The table reports mean nearest-neighbour distance and band gap for 14 crystals that contain phosphorus. These values were not measured but calculated, with PBE+D4 in VASP.

```
crystal,mean nearest-neighbour distance (Å),band gap (eV)
GaP (zinc blende),2.352,1.576
AlInP2 (P-4m2),2.415,1.613
Ga2AsP (P3m1),2.381,1.006
AlGa2P3 (P3m1),2.354,1.547
AlBP2 (P-3m1),2.108,0.000
GaP (wurtzite),2.349,1.404
AlIn2P3 (P3m1),2.448,1.240
BP (zinc blende),1.949,1.201
AlP (zinc blende),2.360,1.569
Al3InP4 (P-43m),2.388,1.750
GaInP2 (P-4m2),2.418,0.975
InP (zinc blende),2.551,0.629
Al2AsP (P3m1),2.388,1.290
Ga2In2SbP3 (Amm2),2.462,0.000
```

Along the series BP 1.201 eV, AlP 1.569 eV, GaP (zinc blende) 1.576 eV, InP 0.629 eV, in which one element is replaced by the next member of its group, the band gap does not change monotonically. A clear correlation between mean nearest-neighbour distance and band gap is not found in the present data. For AlIn2P3 and Ga2In2SbP3, the mean nearest-neighbour distance is almost identical (2.448 Å against 2.462 Å), whereas the band gap differs clearly (1.240 eV against 0.000 eV).